**Results for crystals of three elements: maximum atomic spin moment, formation energy, mean nearest-neighbour distance and density**

The following table holds maximum atomic spin moment, formation energy, mean nearest-neighbour distance and density of 6 crystals of three elements, as computed with PBEsol in Quantum ESPRESSO.

```
crystal,structure,max. spin moment of an atom (μB),formation energy (eV/atom),mean nearest-neighbour distance (Å),density (g/cm³)
Fe2CoPd,P3m1,2.8,0.13,2.4961,9.423
Mn2Co3Au3,P-4m2,3.6,0.11,2.5944,13.455
Fe6CoNi5,P4/mmm,2.6,-0.04,2.4753,8.825
Nb2CoO6,C2/m,2.4,-2.20,1.8650,5.273
TiFeO3,Cmcm,3.4,-2.17,1.9920,5.302
Mn2PCl,R-3m,2.6,-0.28,2.3937,4.700
```

Among these crystals, Mn2Co3Au3 shows the largest mean nearest-neighbour distance (2.5944 Å), while Nb2CoO6 shows the smallest (1.8650 Å). We see a general tendency for a higher formation energy to go with a larger mean nearest-neighbour distance. Not every pair follows the pattern. For Fe2CoPd and Mn2Co3Au3, the formation energies are 0.13 eV/atom and 0.11 eV/atom, so Fe2CoPd has the higher formation energy, yet the mean nearest-neighbour distances are 2.4961 Å and 2.5944 Å, and the mean nearest-neighbour distance of Fe2CoPd is the smaller one.